For each of 7 crystals that contain tantalum, the table shows the effective hole mass, formation energy and effective electron mass. These figures were computed with r2SCAN, using VASP.

| crystal | structure | hole mass (mₑ) | formation energy (eV/atom) | electron mass (mₑ) |
|---|---|---|---|---|
| LiTaS2 | P6_3/mmc | 0.56 | -1.20 | 0.5 |
| TaTlPt | half-Heusler | 0.54 | -0.14 | 0.8 |
| YTaO4 | P2_1/c | 3.21 | -3.52 | 0.7 |
| TaZn2N3 | C2/m | 0.53 | -0.52 | 0.6 |
| Sc2TaVO8 | I-4 | 2.24 | -3.30 | 3.4 |
| SrLi2Ta2O7 | I4/mmm | 1.52 | -3.08 | 0.4 |
| TaSn2BiO6 | R-3 | 0.58 | -1.84 | 1.0 |

There is a broad trend in the table. A higher formation energy tends to go with a smaller effective hole mass, though not in every case. TaTlPt and TaZn2N3 go against this. Although TaTlPt has the higher formation energy of the two (-0.14 eV/atom and -0.52 eV/atom), its effective hole mass of 0.54 mₑ is larger than the 0.53 mₑ of TaZn2N3. The formation energy is highest for TaTlPt, at -0.14 eV/atom, and lowest for YTaO4, at -3.52 eV/atom.